**Crystals of three elements: band gap and effective hole mass**

Using VASP 6.6.1 at the optB88-vdW level, we calculated the band gap and effective hole mass of 12 crystals of three elements. The values are listed below. Structural relaxation was done beforehand, with PBE. No calculation was needed for the mean atomic mass, which is obtained from the formula.

```
crystal   structure  mean atomic mass (u)  band gap (eV)  hole mass (mₑ)
Na2SO4         Cmcm                 20.29          4.922             3.6
Si4SnC5        P3m1                 29.11          0.866             0.6
SnSiO4       I4_1md                 35.13          2.187             1.5
ZrSiC2       P6_3mc                 35.83          0.888             0.7
ZrGe3O8       P-4m2                 36.43          2.159             2.9
Na2WO4         Cmcm                 41.97          4.460             4.0
NbSbO5           Cc                 42.09          2.055             3.5
ScInN2         R-3m                 46.95          1.882             0.4
LiTaO3       P4/mbm                 47.18          2.408             1.8
Hf3Si3N8        P-6                 52.27          2.232             3.2
NbBiO5           Cc                 54.55          0.684             2.3
Ga5AsP4        Imm2                 54.74          1.089             0.2
```

The largest effective hole mass here is that of Na2WO4, 4.0 mₑ, and the smallest is found for Ga5AsP4, 0.2 mₑ. The band gap and the effective hole mass broadly move together. A crystal with a larger band gap will usually have a larger effective hole mass, though not always.

Compare ScInN2 with NbBiO5: ScInN2 has the larger band gap (1.882 eV against 0.684 eV) but the smaller effective hole mass (0.4 mₑ against 2.3 mₑ). The 7 crystals that contain oxygen have a mean effective hole mass of 2.8 mₑ, compared with 1.0 mₑ for the others.